**Crystals of space group I-4: mean nearest-neighbour distance and density**

For 12 crystals of space group I-4, the table gives the mean nearest-neighbour distance and density as calculated with PBE in GPAW 26.7.0. The mean atomic mass is not a result of the calculations. It follows directly from the formula.

```
crystal     mean nearest-neighbour distance (Å)  mean atomic mass (u)  density (g/cm³)
Ag2HgI4                                  2.8731                   132              5.4
HfSnTe4                                  2.7602                   135              5.5
GaInCu2Te4                               2.6385                   103              5.8
ZnIn2Se4                                 2.5385                    87              5.1
Si2Ge4SnPb                               2.5103                    84              5.3
MgAu2SnS4                                2.4834                    83              5.7
Cu2ZnSnSe4                               2.4690                    78              5.4
Li2CuS2                                  2.3622                    28              2.8
InCuGeS4                                 2.3074                    54              3.9
SiSnS4                                   2.1969                    46              2.9
GaCuBSe4                                 2.1928                    66              5.2
SnCO4                                    1.5002                    32              4.1
```

At the top of the range of mean nearest-neighbour distance is Ag2HgI4 with 2.8731 Å. At the bottom is SnCO4 with 1.5002 Å. In most cases, a crystal with a higher mean atomic mass also has a larger mean nearest-neighbour distance. The tendency does not hold for GaCuBSe4 and Li2CuS2: GaCuBSe4 has the higher mean atomic mass, 66 u against 28 u, but a smaller mean nearest-neighbour distance, 2.1928 Å against 2.3622 Å.